Band gaps computed for crystals of space group C2

For 12 crystals of space group C2 I have put together the band gaps below. None of these numbers are measured. They come from LDA calculations run in GPAW 26.7.0. For the crystal structures, a relaxation with another method, PBE, was done first. The mean atomic mass column did not need any calculation, since it comes straight from the chemical formula.

```
crystal     mean atomic mass (u)  band gap (eV)
LuYSi2O7                    39.3           4.52
Te5Se                      119.5           0.19
Hf2Nb4B5                    71.2           0.00
MgSi2GeO7                   24.1           3.59
SrHfAl6O12                  31.0           3.22
ScTaGe2Pb2                 130.9           0.00
MgSc6HfO12                  33.2           3.72
Ta4AsP3                    111.5           0.00
SiO2                        20.0           5.56
Au2AsPO8                    52.3           1.64
Si2TeS3                     46.7           2.04
ScInSi2O7                   29.8           3.33
```

- On the whole, the band gap goes down as the mean atomic mass goes up: where the mean atomic mass is higher, the band gap is mostly smaller.
- Compare LuYSi2O7 with ScInSi2O7: the mean atomic mass is 39.3 u for LuYSi2O7 and 29.8 u for ScInSi2O7, so LuYSi2O7 has the higher mean atomic mass. Even so, its band gap of 4.52 eV is larger than the 3.33 eV of ScInSi2O7.
- A further case is Te5Se compared with Hf2Nb4B5. Its mean atomic mass is higher, 119.5 u rather than 71.2 u, while its band gap is larger, 0.19 eV rather than 0.00 eV.
- Averaged over the 7 crystals that contain oxygen, the band gap is 3.65 eV. For the remaining crystals the mean is 0.45 eV.